Computed distance to the site's neighbours and change in volume per atom for point defects in crystals that contain germanium

The values below are calculated with SevenNet-0 in SevenNet and cover the distance to the site's neighbours and change in volume per atom of 16 point defects in crystals that contain germanium.

<table>
<tr><th>crystal</th><th>crystal structure</th><th>defect</th><th>mean distance to neighbours (Å)</th><th>change in volume (%)</th></tr>
<tr><td>GeSn4C3</td><td>P-43m</td><td>12.5% Ga</td><td>2.20</td><td>-3.16</td></tr>
<tr><td>GeSn</td><td>wurtzite</td><td>C-doped, cell of 48 atoms</td><td>2.27</td><td>-2.37</td></tr>
<tr><td>SiGe5</td><td>Imm2</td><td>B-doped, +1% biaxial strain in the (001) plane, cell of 30 atoms</td><td>2.13</td><td>-2.25</td></tr>
<tr><td>Ge7Sn</td><td>I-42m</td><td>Al-doped, cell of 32 atoms</td><td>2.51</td><td>-1.47</td></tr>
<tr><td>Ge5Sn3</td><td>P3m1</td><td>5% P</td><td>2.48</td><td>-0.69</td></tr>
<tr><td>Ge7C</td><td>P3m1</td><td>Si-doped, cell of 32 atoms</td><td>1.88</td><td>-0.51</td></tr>
<tr><td>Ti2V2Si7Ge</td><td>C2</td><td>14.3% Cu</td><td>2.61</td><td>-0.07</td></tr>
<tr><td>Si2Ge2Sn</td><td>R3m</td><td>25% Ga</td><td>2.49</td><td>0.02</td></tr>
<tr><td>Si2Ge</td><td>C2/m</td><td>8.33% Ga</td><td>2.43</td><td>0.13</td></tr>
<tr><td>SiGe2</td><td>Pm</td><td>Ga-doped, cell of 24 atoms</td><td>2.44</td><td>0.22</td></tr>
<tr><td>Ge3Sn</td><td>P3m1</td><td>25% Sb</td><td>2.69</td><td>0.54</td></tr>
<tr><td>SiGeO4</td><td>Cmmm</td><td>12.5% N, +2% biaxial strain in the (001) plane</td><td>1.90</td><td>1.04</td></tr>
<tr><td>SiGe2PbO8</td><td>C2</td><td>12.5% N</td><td>1.87</td><td>1.25</td></tr>
<tr><td>Hf6Ni16Ge7</td><td>Fm-3m</td><td>In-doped, cell of 29 atoms</td><td>2.51</td><td>1.73</td></tr>
<tr><td>Si3Ge2SnC2</td><td>P3m1</td><td>In-doped, cell of 32 atoms</td><td>2.40</td><td>2.45</td></tr>
<tr><td>SiGe5N8</td><td>I-4</td><td>10% Bi</td><td>2.15</td><td>4.35</td></tr>
</table>

Ge3Sn with 25% Sb has the largest distance to the site's neighbours in the table (2.69 Å), and SiGe2PbO8 with 12.5% N has the smallest distance to the site's neighbours (1.87 Å). We find no clear connection between the change in volume per atom and the distance to the site's neighbours of these crystals.